The values in this table come from HSEsol calculations in the unnamed code and cover the band gaps of 10 crystals that contain gallium. Before these calculations, we relax all crystal structures with PBE. The calculations do not produce the mean atomic mass. It comes directly from the chemical formula.

```
crystal        structure  mean atomic mass (u)  band gap (eV)
AlGaIn3P3N2           Cm                 56.21           0.00
YScAl3GaN6            C2                 30.71           2.88
GaInSbAs            P3m1                 95.31           0.00
AlGa4P5            I-4m2                 46.07           2.20
ScGaN2              R-3m                 35.67           1.89
ScGa3O6               Cm                 35.01           4.14
GaP          zinc blende                 50.35           2.23
GaInO3                Cm                 46.51           2.51
GaIn2B3P3N3         P31m                 38.89           0.80
Al3Ga2Sb2P3          R3m                 55.68           0.45
```

The 3 crystals that contain scandium have a mean band gap of 2.97 eV, the others a mean of 1.17 eV. In general, the mean atomic mass falls as the band gap rises, although not in every case. GaP departs from this tendency: its band gap is larger than that of GaIn2B3P3N3 (2.23 eV against 0.80 eV), yet its mean atomic mass is higher (50.35 u against 38.89 u).